## Lattice parameter a, density and band gap of crystals of space group R3m that contain nitrogen

The table below collects the lattice parameter a, density and band gap for 6 crystals of space group R3m that contain nitrogen, computed with PBEsol+D3(BJ) in GPAW. One column doesn't come from the calculations at all. The mean atomic mass follows directly from each formula.

```
crystal   a (Å)  mean atomic mass (u)  density (g/cm³)  band gap (eV)
GaAlN2   3.1472                    31             4.70            2.7
MgSiN2   3.0583                    20             3.13            1.6
ZnSiN2   3.0430                    30             4.91            0.8
CdSiN2   3.1051                    42             5.91            0.0
ZnSnN2   3.3553                    53             6.68            0.0
ZnGeN2   3.1665                    42             6.08            0.0
```

Most of the time, the crystal with the larger lattice parameter a is also the one with the higher mean atomic mass. Take GaAlN2 and CdSiN2, though. The lattice parameter a of GaAlN2 is larger, 3.1472 Å to 3.1051 Å, but its mean atomic mass, at 31 u, is lower than the 42 u of CdSiN2. Of all the crystals here, ZnSnN2 gives the largest lattice parameter a, 3.3553 Å, and ZnSiN2 the smallest lattice parameter a, 3.0430 Å. The 3 crystals that contain silicon have a mean lattice parameter a of 3.0688 Å, and the rest a mean of 3.2230 Å.